For 6 single layers, the minimum direct gap and effective electron mass were calculated with r2SCAN in VASP, and the results are collected in the following table. Relaxation of the crystal structures had been carried out with PBEsol before the present calculations were made.

```json
[
  {"crystal": "Ge2TeSe", "minimum direct gap (eV)": 0.83, "electron mass (mₑ)": 0.10},
  {"crystal": "Sb2TeSe2", "minimum direct gap (eV)": 1.08, "electron mass (mₑ)": 0.15},
  {"crystal": "In2SbCl", "minimum direct gap (eV)": 1.52, "electron mass (mₑ)": 0.23},
  {"crystal": "Zr3HfSe6S2", "minimum direct gap (eV)": 0.73, "electron mass (mₑ)": 0.34},
  {"crystal": "Pb3ICl5", "minimum direct gap (eV)": 3.35, "electron mass (mₑ)": 0.41},
  {"crystal": "Ba3ICl5", "minimum direct gap (eV)": 5.53, "electron mass (mₑ)": 1.26}
]
```

The effective electron mass tends to be larger where the minimum direct gap is larger. Comparison of Sb2TeSe2 with Zr3HfSe6S2 shows a departure from this pattern. The minimum direct gap of Sb2TeSe2 is larger (1.08 eV compared with 0.73 eV), whereas its effective electron mass is smaller (0.15 mₑ compared with 0.34 mₑ). The values of the effective electron mass extend from 0.10 mₑ, obtained for Ge2TeSe, up to 1.26 mₑ, obtained for Ba3ICl5. Averaged over the 3 crystals that contain selenium, the effective electron mass amounts to 0.20 mₑ. For the rest of the table the corresponding mean is 0.63 mₑ.